**Calculated change in volume per atom and substitution energy of zinc-doped crystals**

This table gathers calculated values of the change in volume per atom and substitution energy for 16 zinc-doped crystals. All of them come from MACE-MPA-0 calculations run in MACE 0.3.16.

| crystal | crystal structure | defect | change in volume (%) | substitution energy (eV) |
|---|---|---|---|---|
| La3Co4Sn13 | Pm-3n | Zn-doped, cell of 40 atoms | -0.6 | 0.192 |
| MgCdTe2 | R3m | Zn-doped, −2% biaxial strain in the (0001) plane, cell of 28 atoms | -0.5 | 0.785 |
| Fe2As | P4/nmm | Zn-doped, cell of 24 atoms | 1.2 | 0.667 |
| Al3InN4 | P3m1 | Zn-doped, cell of 32 atoms | 1.0 | 3.513 |
| Fe9Co7 | Pm-3m | Zn-doped, cell of 32 atoms | 0.7 | 0.701 |
| InB2N3 | P3m1 | Zn-doped, cell of 48 atoms | -1.8 | -1.590 |
| AlIn5As4P2 | Pmm2 | Zn-doped, cell of 24 atoms | -1.5 | 0.117 |
| AlGaSbAs | Pmm2 | Zn-doped, cell of 32 atoms | 0.0 | 0.204 |
| Al5InSb6 | C222 | Zn-doped, cell of 24 atoms | 0.2 | 0.158 |
| GaAg3 | Cu3Au type | Zn-doped, cell of 32 atoms | -0.4 | -0.075 |
| YAl3 | P6_3/mmc | Zn-doped, cell of 24 atoms | -0.2 | 0.224 |
| AlGaO3 | R-3 | Zn-doped, cell of 40 atoms | 0.8 | 2.283 |
| MgAl2O4 | spinel | Zn-doped, cell of 56 atoms | 1.5 | 4.791 |
| CoTe2 | Pnnm | Zn-doped, cell of 24 atoms | 3.4 | 0.773 |
| Pd | fcc | Zn-doped, cell of 27 atoms | -0.5 | -1.446 |
| CoSi | CsCl type | Zn-doped, cell of 32 atoms | 1.9 | 3.014 |

As a broad tendency, the crystals with a larger change in volume per atom are also the ones with a higher substitution energy, though not in every case. One exception is Zn-doped Al5InSb6 compared with Zn-doped MgCdTe2. Although the change in volume per atom of Zn-doped Al5InSb6 is larger, at 0.2 % against -0.5 %, its substitution energy of 0.158 eV is lower than the 0.785 eV of Zn-doped MgCdTe2. Among all entries, Zn-doped MgAl2O4 shows the highest substitution energy and Zn-doped InB2N3 the lowest substitution energy, with values of 4.791 eV and -1.590 eV respectively.

The defect energies are for neutral defects, where atoms are exchanged with the pure elements.